# Calculated band gaps of crystals of space group Cm

This table holds calculated band gaps for 9 crystals of space group Cm. The method was PBE, and the program was VASP 6.6.1. Structures come from an earlier relaxation with PBEsol. The mean atomic mass is not a calculated result. It follows from the formula.

```
crystal,mean atomic mass (u),band gap (eV)
AlGaO3,28.9,3.205
Ga3AlN4,36.5,2.436
HfTi3O8,37.5,2.884
HfTi2Nb3C5N,52.3,0.000
Ta3NbO10,56.8,1.929
Si2GeSn,61.9,0.000
Ta3Al3C5,62.2,0.000
Zr4TeSe2S5,67.6,0.000
CdHgSn2Te4,132.6,0.430
```

In most cases, where the band gap is larger, the mean atomic mass is lower. Compare CdHgSn2Te4 and HfTi2Nb3C5N. CdHgSn2Te4 has the larger band gap, 0.430 eV against 0.000 eV. Its mean atomic mass, 132.6 u, is still higher than the 52.3 u of HfTi2Nb3C5N. Calculations of this kind do not show whether all of these crystals can be made. Some of them exist only on paper.